Below are 17 point defects in crystals that contain titanium. Their distance to the site's neighbours and change in volume per atom come from calculations with PBEsol in the unnamed plane-wave code.

```
crystal      crystal structure                                                              defect  mean distance to neighbours (Å)  change in volume (%)
Ti2CrN3                   Immm                                                              25% Bi                            2.336                  14.2
Ti4O5                     I4/m                                          Cd-doped, cell of 36 atoms                            2.202                   2.3
TiS2                     Fd-3m                                                            12.5% Se                            2.548                   1.7
TiC                  rock salt                                           S-doped, cell of 54 atoms                            2.294                   1.7
TiZnO3                     R-3                                          Sn-doped, cell of 40 atoms                            2.072                   1.6
TiB                       Pnma                                          Hf-doped, cell of 32 atoms                            2.419                   1.5
TiAl                    P4/mmm                                                            6.25% Zr                            2.870                   1.2
ZrTiSi2Ge2                  C2                                                            12.5% Al                            2.809                   0.9
Zr3Ti3SiGe2              P-62m                                          Sb-doped, cell of 54 atoms                            2.851                   0.7
SrTiO3                  P4/mmm  N-doped, +1.5% biaxial strain in the (001) plane, cell of 30 atoms                            1.941                   0.6
Ti4AlN3               P6_3/mmc                                                            12.5% In                            2.913                   0.6
SrTiGeO5                P2_1/c                                           V-doped, cell of 32 atoms                            1.752                   0.5
Ti8Si7Ge                  Pmmm                                          Ga-doped, cell of 32 atoms                            2.738                   0.2
TiTaAl4                   Amm2                                          Ga-doped, cell of 36 atoms                            2.796                  −0.1
ZrTi2Ga4                I4/mmm                                          Hf-doped, cell of 28 atoms                            2.781                  −0.2
Ti3Nb2CN4                   Cm                                           W-doped, cell of 30 atoms                            2.156                  −0.5
Ti6AlInC2               P4/mmm                                          Si-doped, cell of 40 atoms                            2.852                  −0.6
```

The distance to the site's neighbours does not tell us much about the change in volume per atom in this table. There is no clear pattern.